### Exercise: elastic constant C12 and volume per atom for a set of crystals with the rock-salt structure that contain oxygen

Using UPET with PET-OMat-S, the elastic constant C12 and volume per atom were calculated for each of 12 crystals with the rock-salt structure that contain oxygen, and the table records the results.

\begin{tabular}{lrr}
\hline
crystal & C12 (GPa) & volume per atom (Å³) \\
\hline
BeO & 193 & 6.139 \\
CuO & 166 & 9.557 \\
FeO & 149 & 10.590 \\
CdO & 96 & 13.691 \\
ZrO & 82 & 12.198 \\
SmO & 67 & 15.239 \\
CaO & 60 & 14.172 \\
PbO & 56 & 18.201 \\
SrO & 46 & 17.611 \\
YO & 43 & 13.931 \\
BaO & 42 & 22.079 \\
TbO & 37 & 14.243 \\
\hline
\end{tabular}

In this set, the volume per atom ranged from 6.139 Å³ for BeO to 22.079 Å³ for BaO. The table showed a tendency for the volume per atom to be smaller in crystals whose elastic constant C12 was higher.

One exception was SmO. Its elastic constant C12 of 67 GPa was higher than the 43 GPa of YO, but its volume per atom of 15.239 Å³ was larger than the 13.931 Å³ of YO. Likewise, PbO did not follow the pattern. Its elastic constant C12 was 56 GPa, higher than the 37 GPa of TbO, while its volume per atom was 18.201 Å³ and thus larger than the 14.243 Å³ found for TbO. The values CaO 14.172 Å³, SrO 17.611 Å³, BaO 22.079 Å³ showed the volume per atom rising at each step as one element was taken further down its group.